### Calculated electron affinity and minimum direct gap of films that contain lithium

For each of 10 films that contain lithium, the table gives the electron affinity and minimum direct gap, computed with PBE0@PBE using the GPAW 26.7.0 code. Each structure had first been relaxed with PBE, a separate method from that used for the calculations themselves.

| crystal | crystal structure | film | electron affinity (eV) | minimum direct gap (eV) |
|---|---|---|---|---|
| Na2LiGaAs2(110) | Cmce | 4.6 Å | 2.461 | 2.397 |
| LiTaO3(11-20) | R3c | 10.4 Å | 2.270 | 5.973 |
| LiInSe2(010) | Pna2_1 | 12.8 Å | 3.741 | 3.332 |
| Li3Zn2SbO6(010) | C2/m | 13.7 Å | 2.656 | 4.799 |
| LiZnP(110) | half-Heusler | 14.2 Å | 2.469 | 2.813 |
| Li2SnN2(10-11) | P-3m1 | 10.1 Å | 2.176 | 2.943 |
| Li2NbBiO6(11-20) | R-3 | 7.9 Å | 5.669 | 3.116 |
| Li2HfN2(10-11) | P-3m1 | 10.0 Å | 1.600 | 3.044 |
| Li2CO3(001) | C2/c | 11.5 Å | 0.402 | 7.665 |
| Li2AgBr3(010) | C2/m | 6.0 Å | 2.642 | 4.927 |

Plotting the minimum direct gap against the electron affinity for these crystals would give a scatter with no clear trend. Those 4 crystals that contain oxygen come out at 5.388 eV for the mean minimum direct gap, and the remaining crystals at 3.243 eV.